# Computed outward shift of the neighbours, defect formation energy and maximum shift of a host atom in beryllium vacancies

Here are the outward shift of the neighbours, defect formation energy and maximum shift of a host atom I got for 18 beryllium vacancies. All values were calculated in UPET with PET-OMat-S.

| crystal | crystal structure | defect | mean outward shift of neighbours (Å) | defect formation energy (eV) | max. shift of a host atom (Å) |
|---|---|---|---|---|---|
| TaBe12 | I4/mmm | Be vacancy (12-fold site), cell of 25 atoms | 0.01 | 1.6 | 0.085 |
| MnBe2 | P6_3/mmc | Be vacancy (site 1 of 2), cell of 35 atoms | −0.05 | 2.0 | 0.055 |
| BeCdSn2As4 | I-42m | Be vacancy, cell of 31 atoms | −0.20 | 1.7 | 0.207 |
| ZnBeSe2 | P3m1 | Be vacancy, cell of 35 atoms | 0.02 | 2.9 | 0.263 |
| MgBe2As2 | P-3m1 | Be vacancy, cell of 44 atoms | 0.03 | 1.0 | 0.102 |
| Be5Pd | Imm2 | Be vacancy (site 3 of 3), −0.5% biaxial strain in the (110) plane, cell of 35 atoms | −0.06 | 1.2 | 0.081 |
| BeF2 | P3_121 | Be vacancy, cell of 26 atoms | −0.06 | 11.8 | 0.552 |
| BeCo2Si | Heusler | Be vacancy, cell of 31 atoms | 0.01 | 1.2 | 0.018 |
| Zn2BeHgTe4 | Pm | Be vacancy, cell of 31 atoms | 0.04 | 1.3 | 0.164 |
| Be3Cu | C2/m | Be vacancy (site 2 of 3), cell of 23 atoms | −0.04 | 0.6 | 0.190 |
| MgBe3O4 | Cm | Be vacancy (site 1 of 3), cell of 31 atoms | 0.28 | 7.8 | 0.364 |
| ZnBe3O4 | Amm2 | Be vacancy (site 2 of 2), cell of 31 atoms | 0.30 | 7.4 | 0.347 |
| YNbBe2Si2 | P-3m1 | Be vacancy, cell of 23 atoms | −0.14 | 0.9 | 0.147 |
| BeGeAs2 | P3m1 | Be vacancy, cell of 35 atoms | 0.01 | 2.1 | 0.208 |
| Be3Cd3SeS5 | P3m1 | Be vacancy (site 3 of 3), cell of 35 atoms | 0.35 | 3.4 | 0.464 |
| Be4NiSi | F-43m | Be vacancy, cell of 23 atoms | −0.07 | 0.2 | 0.086 |
| TiBe3 | R-3m | Be vacancy (site 2 of 3), cell of 35 atoms | −0.02 | 1.5 | 0.121 |
| BaBe3O4 | P-62c | Be vacancy (3-fold site), cell of 63 atoms | 0.20 | 7.1 | 0.197 |

- In terms of defect formation energy, the Be vacancy in BeF2 was at the top with 11.8 eV and the Be vacancy in Be4NiSi at the bottom with 0.2 eV.
- There was a general tendency for a higher defect formation energy to go with a larger maximum shift of a host atom.
- One exception was the Be vacancy in MnBe2: its defect formation energy was higher than that of the Be vacancy in Be3Cu (2.0 eV against 0.6 eV), yet its maximum shift of a host atom was smaller (0.055 Å against 0.190 Å).
- Averaged over the 3 crystals that contain oxygen, the defect formation energy was 7.4 eV. For the others the mean was 2.2 eV.